**Worked example: c-axis product of resistivity and mean free path, maximum zone-centre phonon frequency without LO shift, minimum optical phonon frequency and electron–phonon coupling constant of crystals of two elements**

Here we look at 7 crystals of two elements. Their c-axis product of resistivity and mean free path, maximum zone-centre phonon frequency without LO shift, minimum optical phonon frequency and electron–phonon coupling constant were calculated with r2SCAN, using the unnamed plane-wave code, and are collected in the table.

| crystal | c-axis product of resistivity and mean free path (×10⁻¹⁶ Ω m²) | max. phonon at Γ, no LO shift (cm⁻¹) | min. optical phonon at Γ (cm⁻¹) | electron–phonon coupling λ |
|---|---|---|---|---|
| InAg (WC type) | 11.9 | 150.63 | 71.50 | 0.62 |
| CuAg (WC type) | 8.5 | 206.99 | 89.78 | 0.27 |
| NiSn (NiAs type) | 14.2 | 257.46 | 135.37 | 0.28 |
| W2Mo (P-3m1) | 7.7 | 232.22 | 164.31 | 0.30 |
| NbN (NiAs type) | 20.0 | 664.26 | 175.12 | 0.18 |
| HfH2 (I4/mmm) | 18.5 | 1412.42 | 1018.81 | 0.23 |
| TiH2 (I4/mmm) | 14.7 | 1411.62 | 1086.24 | 0.24 |

Crystals with a larger electron–phonon coupling constant mostly have a smaller c-axis product of resistivity and mean free path. Check InAg and CuAg for yourself. InAg has the larger electron–phonon coupling constant (0.62, against 0.27 for CuAg), yet its c-axis product of resistivity and mean free path (11.9 ×10⁻¹⁶ Ω m²) is larger than that of CuAg (8.5 ×10⁻¹⁶ Ω m²). The largest electron–phonon coupling constant in the table is that of InAg, at 0.62. At the other end stands NbN, with 0.18.